For 16 crystals that contain calcium, the shear modulus, elastic constant C11 and effective hole mass were calculated with r2SCAN using VASP, and the results are given below.

| crystal | shear modulus (GPa) | C11 (GPa) | hole mass (mₑ) |
|---|---|---|---|
| Ca2InAgSe4 (I-42m) | 6 | 44.9 | 3.645 |
| SrCaTe2 (P4/mmm) | 24 | 67.4 | 0.363 |
| CaMg2Sb2 (P-3m1) | 29 | 86.7 | 0.244 |
| CaMgGe (half-Heusler) | 31 | 102.9 | 0.981 |
| SrCaS2 (P4/mmm) | 38 | 104.8 | 0.539 |
| CaCN2 (R-3m) | 20 | 105.7 | 0.872 |
| CaMg2As2 (P-3m1) | 41 | 114.3 | 0.285 |
| Ca3MgC4N8 (R-3m) | 22 | 115.3 | 0.923 |
| CaSe (rock salt) | 37 | 115.3 | 0.432 |
| Ca4As2O (I4/mmm) | 46 | 138.8 | 0.503 |
| CaF2 (fluorite) | 45 | 171.3 | 1.983 |
| SrCaO2 (P4/mmm) | 69 | 192.1 | 0.896 |
| CaO (rock salt) | 82 | 234.6 | 0.876 |
| CaTiO3 (cubic perovskite) | 117 | 369.5 | 1.152 |
| CaSiO3 (cubic perovskite) | 171 | 390.9 | 0.884 |
| CaTaNO2 (P4/mmm) | 128 | 459.0 | 0.308 |

Of all entries, CaTaNO2 has the highest elastic constant C11, at 459.0 GPa, and Ca2InAgSe4 the lowest, at 44.9 GPa. In general, a higher shear modulus goes with a higher elastic constant C11 in this table, although the relation does not hold for every pair.

Against this tendency, the elastic constant C11 of SrCaS2 (104.8 GPa) is lower than that of Ca3MgC4N8 (115.3 GPa), even though the shear modulus of SrCaS2 (38 GPa) is higher than that of Ca3MgC4N8 (22 GPa). The 6 crystals that contain oxygen have a mean elastic constant C11 of 297.5 GPa, the remaining ones a mean of 102.9 GPa.